## Computed maximum shift of a host atom and maximum gap near the Fermi level of selected lead vacancies

This table holds calculated maximum shift of a host atom and maximum gap near the Fermi level for 6 lead vacancies. The calculations were done in VASP at the PBE level.

| crystal | crystal structure | defect | max. shift of a host atom (Å) | max. gap near the Fermi level (eV) |
|---|---|---|---|---|
| ZrTiPb2O6 | P4mm | Pb vacancy, cell of 29 atoms | 0.7 | 1.8 |
| Pb2SeS | R-3m | Pb vacancy, cell of 27 atoms | 0.2 | 0.8 |
| Pb5SeS4 | C2/m | Pb vacancy (next to 4 S and 2 Se), cell of 29 atoms | 0.2 | 0.7 |
| HfTiPb2O6 | P4mm | Pb vacancy, cell of 29 atoms | 0.6 | 1.9 |
| PbS | rock salt | Pb vacancy, cell of 31 atoms | 0.1 | 0.5 |
| Pb2TeSe | Pm | Pb vacancy (site 1 of 6), cell of 23 atoms | 0.2 | 0.7 |

Of the crystals in the table, the Pb vacancy in HfTiPb2O6 has the largest maximum gap near the Fermi level (1.9 eV) and the Pb vacancy in PbS the smallest (0.5 eV). In most cases, the crystals with a larger maximum shift of a host atom are also those with a larger maximum gap near the Fermi level. The tendency does not hold for the Pb vacancy in ZrTiPb2O6 and the Pb vacancy in HfTiPb2O6. With 0.7 Å against 0.6 Å, the Pb vacancy in ZrTiPb2O6 has the larger maximum shift of a host atom, but with 1.8 eV against 1.9 eV, its maximum gap near the Fermi level is smaller. The mean maximum gap near the Fermi level is 0.7 eV for the 3 crystals that contain sulfur and 1.5 eV for all others.